Using the unnamed code with PBEsol, the lattice parameter a, density of states near the Fermi level and formation energy were calculated for 7 crystals of space group Pmmm that contain ruthenium, and the results are collected below.

```json
[
  {"crystal": "CoNiRu2", "a (Å)": 2.569, "DOS within 0.2 eV of the Fermi level (states/eV per atom)": 1.3, "formation energy (eV/atom)": 0.162},
  {"crystal": "CuAgRu2", "a (Å)": 2.619, "DOS within 0.2 eV of the Fermi level (states/eV per atom)": 1.3, "formation energy (eV/atom)": 0.543},
  {"crystal": "PtRu3", "a (Å)": 2.680, "DOS within 0.2 eV of the Fermi level (states/eV per atom)": 1.0, "formation energy (eV/atom)": 0.046},
  {"crystal": "Al5Ru", "a (Å)": 2.991, "DOS within 0.2 eV of the Fermi level (states/eV per atom)": 0.4, "formation energy (eV/atom)": -0.238},
  {"crystal": "Fe2Ni3Ru3", "a (Å)": 3.562, "DOS within 0.2 eV of the Fermi level (states/eV per atom)": 1.1, "formation energy (eV/atom)": 0.102},
  {"crystal": "MnPd2Pt2Ru3", "a (Å)": 3.788, "DOS within 0.2 eV of the Fermi level (states/eV per atom)": 1.2, "formation energy (eV/atom)": 0.010},
  {"crystal": "IrRuWMo", "a (Å)": 3.850, "DOS within 0.2 eV of the Fermi level (states/eV per atom)": 0.8, "formation energy (eV/atom)": -0.145}
]
```

The largest lattice parameter a in the table belongs to IrRuWMo (3.850 Å). The smallest belongs to CoNiRu2 (2.569 Å). Formation energy and lattice parameter a broadly run against each other in this set, with a higher formation energy usually matched by a smaller lattice parameter a. MnPd2Pt2Ru3 and Al5Ru run against this tendency. The formation energy of MnPd2Pt2Ru3 is higher (0.010 eV/atom against −0.238 eV/atom), yet its lattice parameter a is larger (3.788 Å against 2.991 Å).